Table of elastic constant C12, elastic constant C11, lattice parameter a and elastic constant C44 for crystals with the fcc structure

Below are the elastic constant C12, elastic constant C11, lattice parameter a and elastic constant C44 for 12 crystals with the fcc structure. All values were calculated with PET-OMAD-S using UPET.

```
crystal  C12 (GPa)  C11 (GPa)   a (Å)  C44 (GPa)
Mn           256.5     319.14  3.4612     145.66
Pd           198.9     219.91  3.8740      65.62
Mg            34.0      54.34  4.4835      23.12
Li            11.6      17.18  4.3248      11.04
Ti           103.5      87.37  4.0547      50.32
Fe           203.8     493.42  3.4038     243.47
Ba             5.5       9.10  6.1663       9.76
La            26.5      30.50  5.1304       1.39
K              3.0       3.61  6.5751       2.38
Sn            55.2      49.64  4.7209      11.81
Zr            82.6      77.03  4.4622      31.80
Cu           135.5     185.32  3.5641      83.77
```

A higher elastic constant C11 mostly goes with a higher elastic constant C44 in this table. The tendency does not hold for La and Ba: La has the higher elastic constant C11, 30.50 GPa against 9.10 GPa, but a lower elastic constant C44, 1.39 GPa against 9.76 GPa. Of all the crystals listed, Fe has the highest elastic constant C44 (243.47 GPa) and La the lowest (1.39 GPa).